The formation energy and minimum optical phonon frequency of crystals of space group Amm2

The following table contains the formation energy and minimum optical phonon frequency of 9 crystals of space group Amm2. None of the values are measured. They were obtained from calculations with SevenNet-l3i5 in SevenNet.

```
crystal     formation energy (eV/atom)  min. optical phonon at Γ (cm⁻¹)
KYTi2O6                         -2.991                           -89.14
Sr2Zr2Se5S                      -1.499                           -74.00
KLaZr2O6                        -3.144                           -34.93
CsLaZr2O6                       -3.080                           -33.65
GdY5                             0.002                            45.84
CsB3C5                           0.070                            52.76
Ni4CuAuSn2                      -0.118                            56.97
Fe3CoNiPd                       -0.074                           102.96
Si3SnC4                          0.092                           150.86
```

The minimum optical phonon frequency and the formation energy tend to rise together: most crystals with a higher minimum optical phonon frequency also have a higher formation energy. The comparison of KLaZr2O6 with KYTi2O6 runs against this pattern. Although KLaZr2O6 has a higher minimum optical phonon frequency (-34.93 cm⁻¹ versus -89.14 cm⁻¹), its formation energy of -3.144 eV/atom is lower than that of KYTi2O6 (-2.991 eV/atom). If the table is divided into the 3 crystals that contain oxygen and the others, the mean formation energy of the two groups is -3.072 eV/atom and -0.255 eV/atom respectively. Of all the entries, KLaZr2O6 shows the lowest formation energy and Si3SnC4 the highest, with values of -3.144 eV/atom and 0.092 eV/atom respectively. Imaginary phonon frequencies are listed in the table as negative numbers. Where such a value appears, the structure is not stable in the form given.